**Results for crystals that contain tantalum: minimum direct gaps**

Calculations with r2SCAN, carried out in the unnamed plane-wave code, provided the minimum direct gaps of the 11 crystals that contain tantalum given in the table. The structures used here were obtained from a previous relaxation with PBEsol. Unlike the other columns, the mean atomic mass is not obtained from the calculations but from the formula of each crystal.

| crystal | structure | minimum direct gap (eV) | mean atomic mass (u) |
|---|---|---|---|
| SrTaNO2 | Pmc2_1 | 1.56 | 62.91 |
| Ta2NbPO10 | Pmm2 | 1.25 | 46.13 |
| LaScTa2O8 | Cm | 4.27 | 56.15 |
| ScTaO4 | Cmmm | 3.11 | 48.32 |
| TaSbO4 | Cmmm | 1.11 | 61.12 |
| MgTaNbO6 | P-42_1m | 2.88 | 43.79 |
| Ta3NbO10 | Pm | 3.20 | 56.84 |
| TaVO5 | Pm | 1.62 | 44.56 |
| YTaO4 | P-4m2 | 3.36 | 55.64 |
| TaSbO4 | I-4m2 | 2.24 | 61.12 |
| Ba3SrTa2O9 | P-3m1 | 4.13 | 67.03 |

The minimum direct gap does not follow the mean atomic mass in any clear way for these crystals.